# Films that contain copper: mean nearest-neighbour distance and density of states near the Fermi level

In this experiment 10 films that contain copper were calculated with LDA in the unnamed plane-wave code, and their mean nearest-neighbour distance and density of states near the Fermi level are set out below.

```
crystal         crystal structure                     film  mean nearest-neighbour distance (Å)  DOS within 0.2 eV of the Fermi level (states/eV per atom)
Cd3CuO4(10-10)                  –  12 Å, Cu at the surface                                 2.02                                                       0.37
SrLaCuO4(100)                I4mm                    7.6 Å                                 2.05                                                       0.26
Ti2CoCu(010)               P2_1/m                    6.0 Å                                 2.28                                                       0.86
NiCu3(11-20)                 R-3m                    3.7 Å                                 2.36                                                       0.82
Al2CoCu(010)                 Cmmm                    9.8 Å                                 2.38                                                       0.78
Al6CuIrMo(100)               I4mm                    4.0 Å                                 2.43                                                       0.60
Cu3Pt(100)                   P2/m                    4.2 Å                                 2.43                                                       0.71
AlCu(010)                    C2/m                    4.0 Å                                 2.45                                                       0.42
Cu2AgSn(010)               P2_1/m                    8.7 Å                                 2.58                                                       0.30
CuAg2(001)                      –  12 Å, Cu at the surface                                 2.67                                                       0.28
```

As far as this table goes, the density of states near the Fermi level does not follow the mean nearest-neighbour distance in any clear way. For Cu3Pt(100) and AlCu(010) the mean nearest-neighbour distance is nearly equal (2.43 Å, 2.45 Å), while the density of states near the Fermi level differs markedly (0.71 states/eV per atom, 0.42 states/eV per atom). Of the crystals in the table, Ti2CoCu(010) has the highest density of states near the Fermi level, at 0.86 states/eV per atom, and SrLaCuO4(100) the lowest, at 0.26 states/eV per atom.